# Poisson's ratio, longitudinal speed of sound and density in crystals of space group Imm2

The values in the following table are the Poisson's ratio, longitudinal speed of sound and density of 18 crystals of space group Imm2. I obtained them from MACE-MPA-0 calculations carried out in MACE.

```
crystal       Poisson's ratio  longitudinal speed of sound (km/s)  density (g/cm³)
B3SbAsP                 0.322                                 6.9            4.954
HfTi3NbN5               0.287                                 7.4            7.791
HfTiCrN3                0.307                                 6.3            8.854
MnCd4Te5                0.340                                 3.1            5.267
In3Ag2Au3Pd4            0.376                                 3.5           12.325
GaIn2Tl2Sb5             0.328                                 3.2            6.160
Al3CoNi                 0.310                                 6.3            5.002
VCrP2                   0.239                                 7.5            5.376
BaSrCa2Sb2O             0.247                                 3.9            4.466
In3SbAs2                0.327                                 3.6            5.366
GaIn2Sb3                0.299                                 3.6            5.432
VMoP2                   0.220                                 7.7            6.400
Al3SbAsP                0.302                                 5.8            3.526
Si2N2O                  0.288                                10.6            2.668
Zn4CuO5                 0.383                                 5.5            5.440
Ga5Sb4As                0.275                                 4.0            5.293
Si3GeC2                 0.305                                 8.1            3.769
W3MoC4                  0.287                                 7.4           14.080
```

I find no clear connection between longitudinal speed of sound and density among these crystals. No crystal here exceeds the density of W3MoC4, which is 14.080 g/cm³, and none falls below that of Si2N2O, which is 2.668 g/cm³. VCrP2 and W3MoC4 have nearly the same longitudinal speed of sound, 7.5 km/s and 7.4 km/s, but clearly different densities: 5.376 g/cm³ and 14.080 g/cm³.